# Calculated mean nearest-neighbour distance and density of states near the Fermi level of crystals of three elements

For 12 crystals of three elements, the mean nearest-neighbour distance and density of states near the Fermi level were computed with PBEsol, using Quantum ESPRESSO. The results are given in the table. Unlike the other columns, the mean atomic mass follows from the chemical formula and needs no calculation.

| crystal | mean nearest-neighbour distance (Å) | DOS within 0.2 eV of the Fermi level (states/eV per atom) | mean atomic mass (u) |
|---|---|---|---|
| NiPtRu2 (P4mm) | 2.593 | 1.2 | 113.98 |
| Ti3Al2Mo3 (R32) | 2.548 | 1.2 | 60.68 |
| FeCoPd2 (P2/m) | 2.624 | 0.9 | 81.90 |
| TiNbO4 (P-4m2) | 1.960 | 0.7 | 34.13 |
| VMnB2 (Amm2) | 1.976 | 0.7 | 31.88 |
| ZrSnTe4 (P-4m2) | 2.935 | 0.6 | 120.06 |
| NiCu2Sn (F-43m) | 2.585 | 0.4 | 76.12 |
| CoNiGe2 (Pmc2_1) | 2.311 | 0.3 | 65.72 |
| Zr4HfN5 (R-3m) | 2.261 | 0.3 | 61.34 |
| ZrTa3C4 (R-3m) | 2.233 | 0.3 | 85.26 |
| MoSi2C3 (P3m1) | 1.913 | 0.2 | 31.36 |
| NiPtSi (Amm2) | 2.332 | 0.2 | 93.95 |

The mean atomic mass and the mean nearest-neighbour distance tend to go together in this table: a higher mean atomic mass usually comes with a larger mean nearest-neighbour distance. ZrTa3C4 and Ti3Al2Mo3 go against this trend. ZrTa3C4 has the higher mean atomic mass of the two (85.26 u against 60.68 u), yet its mean nearest-neighbour distance (2.233 Å) is smaller than that of Ti3Al2Mo3 (2.548 Å). The mean nearest-neighbour distance ranges from 1.913 Å for MoSi2C3 to 2.935 Å for ZrSnTe4.